Using LDA in SIESTA, we computed the ionisation energy, electron affinity and band gap of 7 films with (11-20) faces. The table summarizes what came out. Before these calculations, all structures had been relaxed with PBE.

| crystal | crystal structure | film | ionisation energy (eV) | electron affinity (eV) | band gap (eV) |
|---|---|---|---|---|---|
| Sr2H3I(11-20) | P-3m1 | 10.6 Å | 3.476 | 1.254 | 2.222 |
| NaS(11-20) | P6_3/mmc | 4.5 Å | 3.785 | 2.088 | 1.698 |
| CaGaGeH(11-20) | P3m1 | 10.4 Å | 4.259 | 3.751 | 0.508 |
| GaIn2Sb2As(11-20) | P3m1 | 4.5 Å | 5.051 | 3.858 | 1.193 |
| AlBN2(11-20) | R3m | 7.2 Å | 5.098 | 3.224 | 1.874 |
| Zn3Cd2SeS4(11-20) | R3m | 4.0 Å | 6.361 | 3.742 | 2.619 |
| ScInO3(11-20) | R3c | 5.5 Å | 6.739 | 4.887 | 1.853 |

The table shows a positive tendency between electron affinity and ionisation energy. A larger electron affinity mostly comes with a higher ionisation energy. When CaGaGeH(11-20) and AlBN2(11-20) are compared, the tendency is reversed: CaGaGeH(11-20) has the larger electron affinity, 3.751 eV against 3.224 eV, yet its ionisation energy is lower, 4.259 eV against 5.098 eV. GaIn2Sb2As(11-20) and Zn3Cd2SeS4(11-20) are a further exception. The electron affinity is larger for GaIn2Sb2As(11-20) (3.858 eV) than for Zn3Cd2SeS4(11-20) (3.742 eV), but the ionisation energy does not follow, since 5.051 eV for GaIn2Sb2As(11-20) is lower than 6.361 eV for Zn3Cd2SeS4(11-20).